The table lists density of states near the Fermi level and density for 10 crystals of two elements, calculated with PBEsol in Quantum ESPRESSO 7.5. The mean atomic mass is not a calculated result but follows from the formula.

<table>
<tr><th>crystal</th><th>DOS within 0.2 eV of the Fermi level (states/eV per atom)</th><th>density (g/cm³)</th><th>mean atomic mass (u)</th></tr>
<tr><td>AgW3 (Cmmm)</td><td>0.605</td><td>17.233</td><td>164.85</td></tr>
<tr><td>HgO (CsCl type)</td><td>0.512</td><td>13.752</td><td>108.29</td></tr>
<tr><td>ZrNb (P2_1/m)</td><td>1.454</td><td>7.778</td><td>92.06</td></tr>
<tr><td>Ti3Ru4 (I4/mmm)</td><td>1.027</td><td>9.162</td><td>78.27</td></tr>
<tr><td>TiGe (P6_3/mmc)</td><td>0.260</td><td>4.797</td><td>60.25</td></tr>
<tr><td>Co2Ni (Cm)</td><td>0.913</td><td>9.418</td><td>58.85</td></tr>
<tr><td>ScZn (CsCl type)</td><td>0.958</td><td>5.125</td><td>55.17</td></tr>
<tr><td>Co2Si (P6_3/mmc)</td><td>0.849</td><td>7.862</td><td>48.65</td></tr>
<tr><td>V2F (Fmmm)</td><td>0.793</td><td>5.616</td><td>40.29</td></tr>
<tr><td>Si7C (P3m1)</td><td>0.106</td><td>2.484</td><td>26.08</td></tr>
</table>

The density ranges from 2.484 g/cm³ for Si7C to 17.233 g/cm³ for AgW3. Sorting by mean atomic mass roughly sorts by density as well, with higher densities mostly among crystals of higher mean atomic mass. Not every pair fits. Although the mean atomic mass of ZrNb is higher than that of Co2Ni (92.06 u, 58.85 u), its density, 7.778 g/cm³, is lower than the 9.418 g/cm³ of Co2Ni. Although its atoms are heavier, ZrNb is less dense than Co2Ni. The reason is the volume per atom, 19.66 Å³ for ZrNb against 10.38 Å³ for Co2Ni, since density is mean atomic mass over volume per atom.